### Table of band gap, formation energy and mean nearest-neighbour distance for crystals that contain tellurium

In the following table you will find 11 crystals that contain tellurium together with their band gap, formation energy and mean nearest-neighbour distance. All of these numbers were calculated with SCAN in GPAW.

| crystal | structure | band gap (eV) | formation energy (eV/atom) | mean nearest-neighbour distance (Å) |
|---|---|---|---|---|
| Zn4Te2SeS | P-42m | 1.387 | -0.64 | 2.4483 |
| Zn3TeSe2 | I-4m2 | 1.510 | -0.66 | 2.4865 |
| ScAgTeS | Pmm2 | 0.215 | -1.06 | 2.5639 |
| YAgTeS | Pmm2 | 0.421 | -1.23 | 2.6667 |
| Cd2TeSe | P3m1 | 0.565 | -0.57 | 2.6921 |
| Mg3TeSe2 | I-4m2 | 2.638 | -1.28 | 2.6186 |
| Zn4TeSeS2 | P-42m | 1.597 | -0.76 | 2.4010 |
| HgTe | zinc blende | 0.000 | -0.19 | 2.8066 |
| TaTe4 | P4/mcc | 0.000 | -0.25 | 2.8627 |
| Cd3TeSe2 | I-4m2 | 0.822 | -0.62 | 2.6826 |
| Zn2TeSe | P3m1 | 0.949 | -0.60 | 2.4941 |

- The mean band gap is 1.353 eV for the 7 crystals that contain selenium and 0.159 eV for all other crystals here.
- On the whole, the mean nearest-neighbour distance is smaller where the band gap is larger, though not in every case.
- Mg3TeSe2 and Zn4Te2SeS go against this: with 2.638 eV against 1.387 eV, Mg3TeSe2 has the larger band gap, while its mean nearest-neighbour distance (2.6186 Å) is larger than that of Zn4Te2SeS (2.4483 Å).